Summary of shear modulus and basal-plane lattice thermal conductivity at 300 K across crystals that contain zinc

For 10 crystals that contain zinc, the table lists shear modulus and basal-plane lattice thermal conductivity at 300 K. These are calculated values, obtained with PET-OMat-S+D3(BJ) in UPET 0.3.1.

| crystal | shear modulus (GPa) | basal-plane lattice thermal conductivity at 300 K (W/(m K)) |
|---|---|---|
| ZnSiN2 (R-3m) | 94.0 | 16 |
| ZnAgPS4 (I-4) | 14.0 | 2 |
| Zn2BeS3 (R3m) | 39.1 | 23 |
| Mg4ZnO5 (I4/mmm) | 113.1 | 22 |
| MgZn2Te2Se (I-4m2) | 18.4 | 8 |
| CsZnSb (P-6m2) | 17.7 | 2 |
| Zn2HgTe2Se (I-4m2) | 19.7 | 2 |
| Zn2TeS (P3m1) | 22.5 | 8 |
| Zn3HgSeS3 (R3m) | 25.5 | 3 |
| Zn2TeSe (I-42d) | 23.9 | 10 |

In most cases a higher shear modulus goes with a higher basal-plane lattice thermal conductivity at 300 K, although there are exceptions. Zn3HgSeS3 has a higher shear modulus than MgZn2Te2Se (25.5 GPa against 18.4 GPa), but its basal-plane lattice thermal conductivity at 300 K, 3 W/(m K), is lower than that of MgZn2Te2Se, 8 W/(m K). The shear modulus ranges from 14.0 GPa for ZnAgPS4 up to 113.1 GPa for Mg4ZnO5.